## Results for crystals that contain antimony: volume per atom and isotopically pure lattice thermal conductivity at 300 K

For 17 crystals that contain antimony, the volume per atom and isotopically pure lattice thermal conductivity at 300 K were calculated with PET-MAD-S 1.6 using UPET 0.3.1. The results are collected in the following table.

```
crystal         structure  volume per atom (Å³)  lattice thermal conductivity at 300 K, single isotopes (W/(m K))
LiZnSb       half-Heusler                  21.1                                                              5.63
Al2GaSb2As             Cm                  27.0                                                             26.79
SrMg2Sb2            P-3m1                  30.3                                                              6.28
Ga7Sb2As4P            R3m                  24.1                                                             19.40
Al2GaIn2Sb5           R3m                  31.5                                                             13.86
VFeSb        half-Heusler                  15.8                                                             17.79
RbCaSb             P4/nmm                  40.8                                                              1.89
BaMg2Sb2            P-3m1                  32.5                                                              5.86
Al6SbAs3P2           P3m1                  23.1                                                             32.74
AlGa3Sb4             Amm2                  29.1                                                             38.37
Ga4SbAs3             Amm2                  24.3                                                             25.10
Al3SbP2              Imm2                  23.2                                                             31.57
Ga3SbP2             I-4m2                  22.9                                                             26.92
Al3Ga2Sb5           I-4m2                  29.3                                                             32.23
Al3Sb2As             Imm2                  27.2                                                             35.43
PbSb2O6             P-31m                  14.8                                                              5.10
Cs2Mg2SbP            P4mm                  32.4                                                              1.79
```

The highest isotopically pure lattice thermal conductivity at 300 K in the table belongs to AlGa3Sb4 (38.37 W/(m K)), the lowest to Cs2Mg2SbP (1.79 W/(m K)). No clear relation between the isotopically pure lattice thermal conductivity at 300 K and the volume per atom can be seen in this table.